The minimum optical phonon frequency and formation energy of crystals that contain tin

The table below gives the minimum optical phonon frequency and formation energy of 10 crystals that contain tin, calculated with MACE-MPA-0 in MACE 0.3.16. Mean atomic masses are taken from the formulae and do not come from the calculations.

| crystal | structure | mean atomic mass (u) | min. optical phonon at Γ (cm⁻¹) | formation energy (eV/atom) |
|---|---|---|---|---|
| ScNbSn2O6 | P4/mmm | 47 | -236.7 | -2.27 |
| La2HgSnO6 | P4/mmm | 69 | -216.5 | -1.99 |
| SiGeSn4O8 | P3m1 | 50 | -152.1 | -1.59 |
| La2SnPbS6 | I4/m | 80 | -129.5 | -1.04 |
| Ge7SnSe4S4 | Cmmm | 67 | -121.3 | -0.22 |
| HfSnO3 | P4mm | 69 | -91.3 | -2.67 |
| Hf4GeSn3 | P-43m | 143 | -39.1 | 0.63 |
| CdSnTe3 | R3m | 123 | -25.9 | -0.20 |
| TiSnPbC | Pmm2 | 96 | 37.8 | 0.83 |
| Zr3Sn | Pm-3n | 98 | 91.8 | -0.39 |

At 91.8 cm⁻¹, the minimum optical phonon frequency of Zr3Sn is the highest in the table. The minimum optical phonon frequency of ScNbSn2O6, at -236.7 cm⁻¹, is the lowest. The mean atomic masses and minimum optical phonon frequencies broadly rise together: crystals with a higher mean atomic mass mostly show a higher minimum optical phonon frequency. The tendency does not hold for Hf4GeSn3 and TiSnPbC. Here the crystal with the higher mean atomic mass, Hf4GeSn3 (143 u against 96 u), has the lower minimum optical phonon frequency (-39.1 cm⁻¹ against 37.8 cm⁻¹). The 4 crystals that contain oxygen have a mean minimum optical phonon frequency of -174.2 cm⁻¹, against -31.0 cm⁻¹ for the rest. In the table of phonon frequencies, negative values denote imaginary frequencies, which indicate that the structure is not stable in this form.